**Elastic constant C44, volume per atom and bulk modulus across crystals of space group Fm-3m, as calculated**

Each of the 11 crystals of space group Fm-3m in this table has its elastic constant C44, volume per atom and bulk modulus from a MACE-MPA-0 calculation run in MACE.

```
crystal    C44 (GPa)  volume per atom (Å³)  bulk modulus (GPa)
KNb2BiO6        51.5                 13.59               156.6
Li6CuCl8        19.4                 18.38                31.8
CaLi6Cl8        22.4                 19.45                30.2
BaNb2PbO6       44.4                 14.19               166.9
BaCaNb2O6       47.4                 13.73               169.8
SrZr2PbO6       66.5                 14.85               158.9
BaCaHf2O6       82.4                 14.34               166.3
La2TiCuO6       74.0                 12.27               183.1
BaSrPb2O6       44.3                 16.12               103.7
SrCaZr2O6       65.7                 14.59               159.2
Li3Zn           21.6                 16.67                18.8
```

Of all the crystals listed, CaLi6Cl8 has the largest volume per atom (19.45 Å³) and La2TiCuO6 the smallest volume per atom (12.27 Å³). As a rule, though not without exceptions, the bulk modulus is lower where the volume per atom is larger. BaCaHf2O6 and KNb2BiO6 do not fit the pattern. The volume per atom of BaCaHf2O6, 14.34 Å³, is larger than that of KNb2BiO6, 13.59 Å³, but its bulk modulus is higher: 166.3 GPa versus 156.6 GPa. Among the 8 crystals that contain oxygen, the mean volume per atom is 14.21 Å³, compared with 18.17 Å³ among the others.